Crystals that contain germanium: minimum direct gaps

The table below holds 6 crystals that contain germanium. Its columns give the minimum direct gaps. The values come from calculations with optB88-vdW in SIESTA. Structure relaxation was done separately, with r2SCAN+rVV10. Note the difference in origin: the mean atomic mass is set by the formula, while the other values are calculated.

| crystal | structure | minimum direct gap (eV) | mean atomic mass (u) |
|---|---|---|---|
| Ge2TeSe | Pmc2_1 | 0.81 | 88.0 |
| GeSnTeS | R3m | 0.48 | 87.8 |
| ZnGeSn2O4 | Pm | 2.00 | 54.9 |
| Ge2BiSb3Te8 | Pm | 0.35 | 124.3 |
| GeSb4Te6S | P-3m1 | 0.30 | 113.1 |
| MgZrGe2O5 | P3m1 | 1.14 | 37.9 |

The largest minimum direct gap in the table is that of ZnGeSn2O4. The smallest is that of GeSb4Te6S. Look at the mean atomic mass and the minimum direct gap side by side. Where the mean atomic mass is higher, the minimum direct gap is mostly smaller. Compare Ge2TeSe with GeSnTeS. The mean atomic mass of Ge2TeSe is higher, 88.0 u against 87.8 u. But the minimum direct gap of Ge2TeSe is larger, 0.81 eV against 0.48 eV.